**Crystals of space group Im-3m: computed heat capacity at 300 K, formation energy and entropy at 298 K**

The following table holds the heat capacity at 300 K, formation energy and entropy at 298 K of 10 crystals of space group Im-3m. All values come from calculations with PBEsol in Quantum ESPRESSO 7.5.

| crystal | isobaric heat capacity at 300 K (J/(K·mol of atoms)) | formation energy (eV/atom) | entropy at 298 K (J/(K·mol of atoms)) |
|---|---|---|---|
| Ta7W | 25.2 | -0.012 | 40 |
| Sc4Cu3Ag | 24.9 | -0.264 | 39 |
| Al3Ru4Si | 22.8 | -0.686 | 25 |
| Al4Rh3Ir | 22.7 | -1.050 | 26 |
| Y4CuIr3 | 24.8 | -0.647 | 41 |
| TiRu4Si3 | 22.4 | -0.810 | 24 |
| Ti3Ru4Si | 22.8 | -0.825 | 25 |
| Sc3ZrRu4 | 24.1 | -0.565 | 31 |
| Al4RhIr3 | 22.7 | -0.967 | 27 |
| Nb7Au | 24.5 | -0.067 | 34 |

Crystals with a higher heat capacity at 300 K mostly have a higher formation energy as well. A case that does not fit is the comparison of Al4Rh3Ir (heat capacity at 300 K 22.7 J/(K·mol of atoms), formation energy -1.050 eV/atom) with TiRu4Si3 (heat capacity at 300 K 22.4 J/(K·mol of atoms), formation energy -0.810 eV/atom), where the higher heat capacity at 300 K is accompanied by a lower formation energy.

Ta7W has the highest formation energy in the table (-0.012 eV/atom), and Al4Rh3Ir has the lowest formation energy (-1.050 eV/atom). The mean formation energy is -0.901 eV/atom among the 3 crystals that contain aluminium and -0.456 eV/atom among the others.